Maximum atomic spin moment and surface energy of films with (110) faces that contain ruthenium

Unnamed-code calculations with PBEsol gave the maximum atomic spin moment and surface energy of the 7 films with (110) faces that contain ruthenium set out in the table.

\begin{tabular}{lrrrr}
\hline
crystal & crystal structure & film & max. spin moment of an atom (μB) & surface energy (J/m²) \\
\hline
FeRu2Pb(110) & Heusler & 4.4 Å & 2.46 & 1.4 \\
CoRu2Sn(110) & Heusler & 6.5 Å & 1.78 & 1.9 \\
CoNiPtRu(110) & P4mm & 5.6 Å & 1.48 & 2.8 \\
CoNiRu2(110) & Pmmm & 6.3 Å & 1.10 & 2.4 \\
Ta2CoRu(110) & P4/mmm & 6.4 Å & 1.00 & 2.4 \\
CoRu(110) & P4/mmm & 10.8 Å & 0.87 & 3.2 \\
Al5CoRu4(110) & P4/mmm & 6.3 Å & 0.59 & 2.5 \\
\hline
\end{tabular}

Maximum atomic spin moment runs from 0.59 μB for Al5CoRu4(110) up to 2.46 μB for FeRu2Pb(110). Maximum atomic spin moment and surface energy broadly run against each other here: a larger maximum atomic spin moment usually comes with a lower surface energy. CoNiPtRu(110) goes against this: its maximum atomic spin moment is larger than that of Ta2CoRu(110) (1.48 μB against 1.00 μB), yet its surface energy is higher (2.8 J/m² against 2.4 J/m²).